# Band gap, mean nearest-neighbour distance and elastic constant C11 in a set of crystals that contain oxygen

For 6 crystals that contain oxygen, the band gap, mean nearest-neighbour distance and elastic constant C11 were obtained from r2SCAN calculations carried out with VASP 6.6.1, and the results are collected in the following table.

```
crystal,structure,band gap (eV),mean nearest-neighbour distance (Å),C11 (GPa)
NbO,Pm-3m,0.00,2.1087,564
CaMoO3,cubic perovskite,0.00,2.1297,389
HfTiPb2O6,Fm-3m,2.81,2.1452,345
Al2CuAgO4,P-6m2,1.33,1.9179,322
BaSnO3,R-3,3.46,2.1783,198
Mg2GeO4,I-42d,3.91,1.8292,125
```

A higher elastic constant C11 is usually accompanied by a smaller band gap in this table. An exception is HfTiPb2O6 compared with Al2CuAgO4. Its elastic constant C11 is higher: 345 GPa versus 322 GPa. Its band gap is larger: 2.81 eV versus 1.33 eV.